A look at crystals that contain gallium through their effective electron mass and effective hole mass

For 12 crystals that contain gallium, we calculated the effective electron mass and effective hole mass with HSE06, using VASP 6.6.1. The results are collected in the table that follows. One column is different in kind: the mean atomic mass is simply worked out from the formula of each crystal.

\begin{tabular}{lrrr}
\hline
crystal & electron mass (mₑ) & mean atomic mass (u) & hole mass (mₑ) \\
\hline
ScAlGa2O6 (C2/m) & 0.368 & 30.74 & 1.19 \\
KGaS2 (I-42d) & 0.357 & 43.24 & 0.82 \\
AlGaTl2Se4 (I-42m) & 0.296 & 102.67 & 0.54 \\
GaN (zinc blende) & 0.195 & 41.87 & 0.41 \\
Al3Ga2InP6 (P3m1) & 0.312 & 43.42 & 0.39 \\
GaAuS2 (I-42d) & 0.124 & 82.70 & 0.36 \\
GaAlP2 (P3m1) & 0.317 & 39.66 & 0.35 \\
GaInP2 (P3m1) & 0.186 & 61.62 & 0.29 \\
GaAlAs2 (P3m1) & 0.132 & 61.64 & 0.23 \\
GaAgHg2Se3S (Cm) & 0.071 & 105.97 & 0.23 \\
GaAlSb2 (P3m1) & 0.111 & 85.06 & 0.16 \\
GaIn6Sb7 (R3) & 0.018 & 115.07 & 0.05 \\
\hline
\end{tabular}

The effective hole mass ranges from 0.05 mₑ for GaIn6Sb7 up to 1.19 mₑ for ScAlGa2O6. The effective electron mass and the effective hole mass are broadly linked, in that crystals with a larger effective electron mass mostly show a larger effective hole mass. One exception is GaAlP2. Its effective electron mass of 0.317 mₑ is larger than the 0.195 mₑ of GaN, but its effective hole mass, at 0.35 mₑ, is smaller than that of GaN, at 0.41 mₑ. Along GaAlP2 0.35 mₑ, GaAlAs2 0.23 mₑ, GaAlSb2 0.16 mₑ, which differ only in one element taken from successive rows of the same group, the effective hole mass decreases throughout.